Values of formation energy, volume per atom and density for crystals of space group Pmn2_1

Calculated formation energy, volume per atom and density are given here for 18 crystals of space group Pmn2_1. The method is PBE, and the program is GPAW.

| crystal | formation energy (eV/atom) | volume per atom (Å³) | density (g/cm³) |
|---|---|---|---|
| FeNiB2 | −0.316 | 8.0 | 7.1 |
| Ru2B3C | 0.031 | 8.9 | 7.7 |
| Os2B3C | 0.187 | 9.1 | 13.0 |
| TiTaO4 | −2.818 | 11.5 | 7.1 |
| CdSO4 | −1.319 | 13.0 | 4.4 |
| HfTiN | −1.214 | 14.0 | 9.5 |
| AlNiPtAs | −0.483 | 15.2 | 9.7 |
| Ru2TeC | 0.310 | 15.6 | 9.1 |
| AlPtIrAs | −0.507 | 16.2 | 12.6 |
| HfTiGe2 | −0.605 | 17.4 | 8.9 |
| ZrTiGe2 | −0.692 | 17.6 | 6.7 |
| GaBAs2 | −0.043 | 18.4 | 5.2 |
| Cu3AsS4 | −0.207 | 18.8 | 4.3 |
| HfTiO4 | −3.161 | 19.2 | 4.2 |
| Ga6BiSbAs4 | −0.220 | 26.4 | 5.5 |
| SiGe2Pb | 0.180 | 27.0 | 5.9 |
| SrCa2MgSn2 | −0.504 | 33.6 | 3.5 |
| SrCa2MgPb2 | −0.429 | 34.6 | 4.9 |

At 0.310 eV/atom, Ru2TeC has the highest formation energy in the table. At the other end stands HfTiO4, with −3.161 eV/atom. In this table the density and the formation energy show no clear relation. Averaged over the 3 crystals that contain oxygen, the formation energy is −2.433 eV/atom. Averaged over the others, it is −0.301 eV/atom.

Not every crystal listed here is known to be makeable. Some exist only as calculated structures.